Calculations with PBE, performed in VASP, provide the effective electron mass and density of the 9 crystals that contain tungsten gathered in the following table.

```
crystal       structure  electron mass (mₑ)  density (g/cm³)
CaMgWMoO8           I-4                 2.0             5.26
WSiGeS6              P2                 0.7             2.67
BaCaWPbO6           I-4                 0.9             7.43
MgCd2WO6           I4/m                 0.3             7.34
Li2AlInW4O16         C2                 2.5             7.03
MgZn2WO6           I4/m                 0.3             6.41
HgWTeO6         P-42_1m                 0.9             7.36
HfAg2WO6             C2                 0.8             6.69
MgWH2O5             P-1                 3.3             4.33
```

Of all entries, BaCaWPbO6 shows the highest density and WSiGeS6 the lowest. For these crystals, the effective electron mass and the density appear to vary independently of one another.